### Crystals of space group Cm and their volume per atom, effective hole mass and effective electron mass

Below are 12 crystals of space group Cm. For each, the volume per atom, effective hole mass and effective electron mass are given. The values come from PBE calculations in VASP.

```
crystal     volume per atom (Å³)  hole mass (mₑ)  electron mass (mₑ)
Cs5AgSe2S                  46.06            2.30                 0.3
MgCd2HgTe4                 35.93            0.16                 0.1
Zn3Cd5Te8                  33.59            0.16                 0.1
Li4SiGeTe6                 30.83            0.41                 0.5
Ge6SnTe6Se                 28.24            0.27                 0.3
Cd3HgS4                    26.34            0.24                 0.1
Na5Sb5P6H2                 23.80            0.73                 0.4
SiGe2PbS5                  22.99            0.53                 0.5
Mg2Zn2SeS3                 22.47            0.48                 0.2
MgZn3S4                    20.93            0.52                 0.2
Si10GeC                    18.77            0.24                 0.3
Y2Sc3GaN6                  12.44            0.51                 0.3
```

Cs5AgSe2S has the largest volume per atom in the table, 46.06 Å³. Y2Sc3GaN6 has the smallest volume per atom, 12.44 Å³. There is no clear link between the effective hole mass and the volume per atom in these data. The calculations describe each crystal but not its preparation. Some of these crystals are purely theoretical.